Calculated volume per atom and density of crystals that contain silicon

The volume per atom and density in this table belong to 17 crystals that contain silicon and result from calculations with PET-OMat-S in UPET 0.3.1. The mean atomic mass is not a result of the calculations. It follows directly from the formula.

| crystal | volume per atom (Å³) | mean atomic mass (u) | density (g/cm³) |
|---|---|---|---|
| Zn2Co2Ru2SiGe (P-4m2) | 12.516 | 69 | 9.15 |
| Ru2SiSn (P-6m2) | 17.881 | 87 | 8.10 |
| Bi2SiO5 (Cmc2_1) | 14.467 | 66 | 7.55 |
| TaSi (zinc blende) | 23.958 | 105 | 7.24 |
| GdNi2Si2 (I4/mmm) | 15.190 | 66 | 7.23 |
| LaCeFe2Si2 (P4mm) | 19.225 | 74 | 6.43 |
| CoNiIrSi6 (P3m1) | 13.919 | 53 | 6.34 |
| Ti2Co2SiGe (P-6m2) | 13.774 | 52 | 6.32 |
| LaTiFe4Si4 (C2/m) | 14.576 | 52 | 5.95 |
| NiSi2 (I4/mmm) | 12.779 | 38 | 4.98 |
| SiGe15 (P3m1) | 23.672 | 70 | 4.90 |
| ZrSi2 (Fddd) | 16.746 | 49 | 4.87 |
| Ti2AlSi2Ge (C2) | 15.184 | 42 | 4.58 |
| Si3Ge3SnC (Pm) | 20.209 | 54 | 4.45 |
| Si3Ge4C (Cm) | 19.148 | 48 | 4.19 |
| Si3As4 (P31c) | 23.615 | 55 | 3.86 |
| SiO2 (P1) | 17.507 | 20 | 1.90 |

In general, a higher density goes with a higher mean atomic mass in this table. Compare NiSi2 and Si3As4: the density is 4.98 g/cm³ for NiSi2 and 3.86 g/cm³ for Si3As4, while the mean atomic mass is 38 u and 55 u. So NiSi2 has the higher density but a lower mean atomic mass. Why is Si3As4 less dense than NiSi2 when its atoms weigh more? Its atoms occupy 23.615 Å³ each, while those of NiSi2 occupy 12.779 Å³, and this more than makes up for the extra mass. If you average the density over the 3 crystals that contain cobalt, you get 7.27 g/cm³. For the remaining crystals you get 5.45 g/cm³. The density ranges from 1.90 g/cm³ for SiO2 up to 9.15 g/cm³ for Zn2Co2Ru2SiGe.